# Calculated longitudinal speed of sound and lattice parameter a for crystals of space group Fm-3m

In this section we compare 8 crystals of space group Fm-3m. With vdW-DF-cx in SIESTA, we calculate their longitudinal speed of sound and lattice parameter a, which the table lists.

```
crystal    longitudinal speed of sound (km/s)  a (Å)
Cs2NaYF6                                  3.6  9.090
Rb2NaYF6                                  4.2  8.934
Cd6Mo                                     4.0  8.381
BaNb2PbO6                                 6.1  8.152
BaSrNb2O6                                 7.1  8.128
BaCaNb2O6                                 7.3  8.095
CaSiF6                                    6.4  7.933
Zn6Mo                                     4.9  7.557
```

The longitudinal speed of sound ranges from 3.6 km/s for Cs2NaYF6 up to 7.3 km/s for BaCaNb2O6. Most crystals follow one pattern here: the larger the lattice parameter a, the lower the longitudinal speed of sound. The trend breaks for BaSrNb2O6 and Zn6Mo. Although the lattice parameter a of BaSrNb2O6 is larger (8.128 Å, compared with 7.557 Å for Zn6Mo), the longitudinal speed of sound of BaSrNb2O6 is higher (7.1 km/s, compared with 4.9 km/s). For the longitudinal speed of sound, we find a mean of 6.8 km/s among the 3 crystals that contain niobium and a mean of 4.6 km/s among the others.